**Density of states near the Fermi level, change in volume per atom and maximum atomic spin moment of selected manganese-doped crystals**

The following table summarizes calculated density of states near the Fermi level, change in volume per atom and maximum atomic spin moment for 10 manganese-doped crystals. The calculations employed r2SCAN as implemented in VASP.

| crystal | crystal structure | defect | DOS within 0.4 eV of the Fermi level (states/eV per atom) | change in volume (%) | max. spin moment of an atom (μB) |
|---|---|---|---|---|---|
| AlRu | CsCl type | Mn-doped, cell of 32 atoms | 0.725 | −0.068 | 3.0 |
| TaV2 | cubic Laves | Mn-doped, cell of 24 atoms | 1.173 | −0.792 | 3.3 |
| TiAl3 | C2/m | Mn-doped, cell of 24 atoms | 0.544 | −1.073 | 3.4 |
| Fe | bcc | Mn-doped, cell of 32 atoms | 0.786 | 0.796 | 3.4 |
| ScRu | CsCl type | Mn-doped, cell of 32 atoms | 0.832 | −1.103 | 3.5 |
| Rh | fcc | Mn-doped, cell of 27 atoms | 1.293 | −0.029 | 3.6 |
| MgGaNi2 | Heusler | Mn-doped, cell of 32 atoms | 0.517 | −0.427 | 3.7 |
| Ti | fcc | Mn-doped, cell of 27 atoms | 1.514 | −0.445 | 3.7 |
| TiCrN2 | P4/mmm | Mn-doped, cell of 32 atoms | 0.303 | 0.532 | 3.9 |
| Rh3Pb2Se2 | R-3m | Mn-doped, cell of 28 atoms | 0.381 | −1.508 | 4.5 |

Of all entries, Mn-doped Fe shows the largest change in volume per atom, 0.796 %, whereas the change in volume per atom of Mn-doped Rh3Pb2Se2, −1.508 %, is the smallest. A comparison of the maximum atomic spin moment with the change in volume per atom yields no discernible pattern across this set.